Listed are 15 crystals that contain cobalt with their volume per atom, formation energy and band gap on the k-point mesh, as calculated with PBE+U in VASP. Gaps under 0.1 eV are given as zero.

```
crystal              volume per atom (Å³)  formation energy (eV/atom)  gap on the k-point mesh (eV)
Mg3FeCoO6 (R-3c)                    10.06                       −2.15                          2.26
Ba3MnCoO6 (R-3c)                    14.89                       −2.40                          0.00
Li2ZnCoF7 (Imma)                    11.88                       −2.61                          1.60
Ti2Co2O7 (Fdd2)                     13.10                       −2.40                          1.23
ZnCr2Co2O8 (P2_1)                   11.26                       −1.58                          0.20
AlCo3F12 (Im-3m)                    13.63                       −2.56                          0.71
Co2Te2O9 (Fdd2)                     11.76                       −1.07                          0.00
EuMg2Co9 (P6_3/mmc)                 13.81                        0.05                          0.00
LaCo7O12 (Im-3)                      9.40                       −1.60                          0.76
MnCoCuF6 (P-31c)                    12.33                       −2.36                          0.00
EuGa2Co3 (P6/mmm)                   15.65                       −0.17                          0.00
GdTmCo12P7 (P-6)                    11.97                       −0.80                          0.00
Sr3FeCoO6 (R-3c)                    13.07                       −2.46                          2.30
Ba2SrCo2O6 (I4/mmm)                 15.10                       −2.31                          0.94
CsCoF3 (C2)                         17.45                       −2.64                          3.07
```

Crystals with a higher formation energy mostly have a smaller band gap on the k-point mesh. The trend does not hold for Mg3FeCoO6 and AlCo3F12. With −2.15 eV/atom against −2.56 eV/atom, the formation energy of Mg3FeCoO6 is higher, while its band gap on the k-point mesh, 2.26 eV against 0.71 eV, is larger. Li2ZnCoF7 and CsCoF3 have nearly the same formation energy (−2.61 eV/atom and −2.64 eV/atom) but clearly different band gap on the k-point mesh (1.60 eV and 3.07 eV).